We calculate the cohesive energies of 12 crystals that contain carbon. We use AFQMC and run the calculations in the unnamed code with VASP 6.6.1. The table below shows the results. The crystal structures come from an earlier relaxation with HSE06. Mean atomic mass is a property of the formula. It is not an output of the calculations.

```
crystal          mean atomic mass (u)  cohesive energy (eV/atom)
SiC (wurtzite)                  20.05                        6.5
GeSiC2 (P-4m2)                  31.18                        6.0
Si6GeC5 (P31m)                  25.10                        5.9
BeCN2 (I-42d)                   12.26                        5.7
MgCN2 (R-3m)                    16.08                        5.4
GeSnC2 (P-4m2)                  53.84                        5.1
MgZnC2N4 (P2/m)                 21.22                        5.1
ZnCN2 (R-3m)                    26.35                        4.7
CdCN2 (R-3m)                    38.11                        4.5
AgCSN (R3m)                     41.49                        4.3
AgTeCN (R3m)                    65.37                        4.0
HgCN2 (R-3m)                    60.15                        3.9
```

As a rule, a higher mean atomic mass comes with a lower cohesive energy. The rule is a tendency, not a law. An exception is GeSiC2 against MgCN2: GeSiC2 has the higher mean atomic mass of the two (31.18 u against 16.08 u), yet its cohesive energy of 6.0 eV/atom is higher than that of MgCN2 (5.4 eV/atom). SiC and BeCN2 give one more counterexample. Here SiC has the higher mean atomic mass: 20.05 u versus 12.26 u. But the cohesive energy of SiC is 6.5 eV/atom, and that value is higher than the 5.7 eV/atom of BeCN2. Replace one element by the next one down its group: ZnCN2 4.7 eV/atom, CdCN2 4.5 eV/atom, HgCN2 3.9 eV/atom. The cohesive energy decreases at each step.